Mean nearest-neighbour distance and density of crystals of space group C222

We calculated the mean nearest-neighbour distance and density of 11 crystals of space group C222 with PBE, using VASP. The results are collected in the table.

| crystal | mean nearest-neighbour distance (Å) | density (g/cm³) |
|---|---|---|
| ZrTaW2Si8 | 2.539 | 8.12 |
| YNb2V4Sn6 | 2.853 | 7.71 |
| Sc3Ge2SbTe4Se4 | 2.819 | 5.25 |
| Ga3Sb2P | 2.521 | 5.02 |
| Ti3Si4Ge2 | 2.589 | 4.99 |
| NbV2Si6 | 2.506 | 4.97 |
| Zn3SeS2 | 2.420 | 4.88 |
| In3AsP2 | 2.600 | 4.85 |
| Ti2NiSi3 | 2.516 | 4.75 |
| Sn2Te6C | 2.496 | 4.18 |
| Si2GeS6 | 2.164 | 2.12 |

As a tendency, a higher density went with a larger mean nearest-neighbour distance in this table. Comparing Ga3Sb2P with In3AsP2 gave an exception. Ga3Sb2P had a higher density, 5.02 g/cm³ against 4.85 g/cm³, and still a mean nearest-neighbour distance that was smaller, 2.521 Å against 2.600 Å. The mean nearest-neighbour distance ranged from 2.164 Å for Si2GeS6 to 2.853 Å for YNb2V4Sn6.